**Overview of formation energy, lattice parameter c and maximum atomic spin moment in crystals of space group P-6c2 that contain oxygen**

This table collects 17 crystals of space group P-6c2 that contain oxygen. Their formation energy, lattice parameter c and maximum atomic spin moment were calculated with VASP at the PBE+U level.

\begin{tabular}{lrrr}
\hline
crystal & formation energy (eV/atom) & c (Å) & max. spin moment of an atom (μB) \\
\hline
KVSi3O9 & -2.908 & 9.686 & 0.0 \\
RbVSi3O9 & -2.906 & 9.690 & 0.0 \\
CsVSi3O9 & -2.901 & 9.709 & 0.0 \\
SrMnSi3O9 & -2.992 & 9.781 & 3.0 \\
SrVSi3O9 & -3.143 & 9.827 & 1.0 \\
RbVMn3O9 & -1.764 & 9.897 & 3.2 \\
RbNiP3O9 & -2.510 & 9.914 & 1.8 \\
NaMnP3O9 & -2.622 & 9.972 & 4.7 \\
CsNiP3O9 & -2.501 & 10.016 & 1.9 \\
RbVGe3O9 & -2.164 & 10.033 & 0.0 \\
BaMnGe3O9 & -2.273 & 10.156 & 3.1 \\
SrMnGe3O9 & -2.244 & 10.202 & 3.1 \\
NaNiAs3O9 & -1.660 & 10.244 & 1.8 \\
SrVGe3O9 & -2.392 & 10.286 & 1.0 \\
KNiAs3O9 & -1.702 & 10.296 & 1.8 \\
CsMnP3O9 & -2.648 & 10.313 & 4.7 \\
TaCr3TlO9 & -2.170 & 10.510 & 2.1 \\
\hline
\end{tabular}

Crystals with a higher formation energy tend to have a larger lattice parameter c as well, though not in every case. An example that goes the other way: the formation energy of RbVMn3O9 (-1.764 eV/atom) is higher than that of CsMnP3O9 (-2.648 eV/atom), and still RbVMn3O9 has a smaller lattice parameter c, 9.897 Å compared with 10.313 Å. The mean lattice parameter c is 9.739 Å for the 5 crystals that contain silicon and 10.153 Å for all the others. If you sort by lattice parameter c, TaCr3TlO9 comes out on top with 10.510 Å, while KVSi3O9 sits at the bottom with 9.686 Å.